**Record of band gaps for crystals of two elements**

For 9 crystals of two elements, the band gaps were calculated with revPBE using GPAW. The results are tabulated below. Before these runs, the structures had been relaxed using PBEsol. Unlike the other columns, the mean atomic mass followed directly from the formula.

| crystal | band gap (eV) | mean atomic mass (u) |
|---|---|---|
| W2Mo (CdI2 type) | 0.0 | 154.5 |
| FePb (P2_13) | 0.0 | 131.5 |
| CoB (Pnma) | 0.0 | 34.9 |
| Si3Sn (P3m1) | 0.0 | 50.7 |
| Si3Sn (P-4m2) | 0.3 | 50.7 |
| InP (zinc blende) | 0.8 | 72.9 |
| SbO2 (C2/c) | 2.2 | 51.3 |
| BaI2 (P-62m) | 3.0 | 130.4 |
| GeO2 (P3_121) | 3.6 | 34.9 |

The band gap and the mean atomic mass did not follow each other in any clear way here.